# The ionisation energy, band gap and electron affinity of films with (100) faces that contain oxygen

Using LDA in SIESTA 5.4.2, we obtain the ionisation energy, band gap and electron affinity of 10 films with (100) faces that contain oxygen. The table below lists the results. For the structures, we rely on a prior relaxation with PBEsol.

```
crystal,crystal structure,film,ionisation energy (eV),band gap (eV),electron affinity (eV)
LiNiO2(100),C2/m,4.7 Å,6.94,0.165,6.8
HfVO4(100),Cmmm,6.5 Å,6.16,0.171,6.0
LiMnPO4(100),I-4,12.1 Å,5.72,1.313,4.4
ScInO3(100),C2/m,23.0 Å,6.33,2.021,4.3
Sr2ScVO6(100),I4/m,5.5 Å,5.64,2.037,3.6
SiO2(100),Pna2_1,12.7 Å,7.24,2.311,4.9
Li3Al2GaO6(100),C2/m,4.3 Å,4.88,2.320,2.6
MgSiO3(100),C2/m,10.3 Å,6.76,3.030,3.7
NbGaO4(100),C2/m,17.9 Å,7.93,3.210,4.7
SrHfO3(100),Pnma,11.5 Å,5.96,3.781,2.2
```

The electron affinity is largest for LiNiO2(100), at 6.8 eV, and smallest for SrHfO3(100), at 2.2 eV. Where the electron affinity is larger, the band gap is mostly smaller. An exception is NbGaO4(100): its electron affinity of 4.7 eV is larger than that of Sr2ScVO6(100) (3.6 eV), while its band gap of 3.210 eV is larger than that of Sr2ScVO6(100) (2.037 eV). The same happens for SiO2(100) and LiMnPO4(100). Here SiO2(100) has the larger electron affinity of the two, 4.9 eV against 4.4 eV for LiMnPO4(100), and yet its band gap is larger, at 2.311 eV compared with 1.313 eV.